**Minimum direct gaps for a set of crystals of two elements**

MS2 calculations in VASP 6.6.1 give the minimum direct gaps of the 11 crystals of two elements listed here. All structures had first been relaxed, using PBEsol. The mean atomic mass is not a calculated result but follows from the formula.

```
crystal,mean atomic mass (u),minimum direct gap (eV)
BN (zinc blende),12,9.780
RbCl (rock salt),60,5.694
Si3N4 (P6_3/m),20,4.998
MgS (rock salt),28,4.707
HfO2 (rutile),70,4.167
As2Se5 (Fdd2),78,1.969
FeS2 (Pnnm),40,1.874
SiSn (zinc blende),73,1.339
SnO2 (rutile),50,1.300
CdSe (zinc blende),96,0.965
FeTe2 (Pnnm),104,0.816
```

Of all entries, BN has the largest minimum direct gap (9.780 eV) and FeTe2 the smallest (0.816 eV). In most cases, the crystals with the larger minimum direct gap have the lower mean atomic mass. Compare As2Se5 with SnO2: minimum direct gap 1.969 eV against 1.300 eV, mean atomic mass 78 u against 50 u. The minimum direct gap of As2Se5 is larger, and still its mean atomic mass is higher.